### Calculated formation energy, volume per atom and density across crystals of space group I-4m2

For 6 crystals of space group I-4m2, we calculate the formation energy, volume per atom and density with SevenNet-0, running the calculations in SevenNet 0.13.0, and collect the results in the table below. The mean atomic mass is simple arithmetic on the formula, not an output of the calculations.

```
crystal,formation energy (eV/atom),volume per atom (Å³),density (g/cm³),mean atomic mass (u)
Bi2TeSe2,-0.141,37.1,6.298,141
In5AsP4,-0.217,27.0,4.761,77
SiSn,0.410,22.2,5.488,73
Ga5AsP4,-0.409,21.3,4.261,55
Al5AsP4,-0.618,21.3,2.602,33
RbFeNiAs2,-0.397,21.0,5.528,70
```

Where the mean atomic mass is higher, the formation energy tends to be higher too. The trend does not hold for Bi2TeSe2 and SiSn. The mean atomic mass of Bi2TeSe2 (141 u) exceeds that of SiSn (73 u), while the formation energy of Bi2TeSe2 (-0.141 eV/atom) is lower than the 0.410 eV/atom of SiSn. The series Al5AsP4 -0.618 eV/atom, Ga5AsP4 -0.409 eV/atom, In5AsP4 -0.217 eV/atom changes a single element down its group, and the formation energy increases throughout. On average, the formation energy comes to -0.415 eV/atom for the 3 crystals that contain phosphorus and to -0.043 eV/atom for the rest. The formation energy ranges from -0.618 eV/atom for Al5AsP4 up to 0.410 eV/atom for SiSn.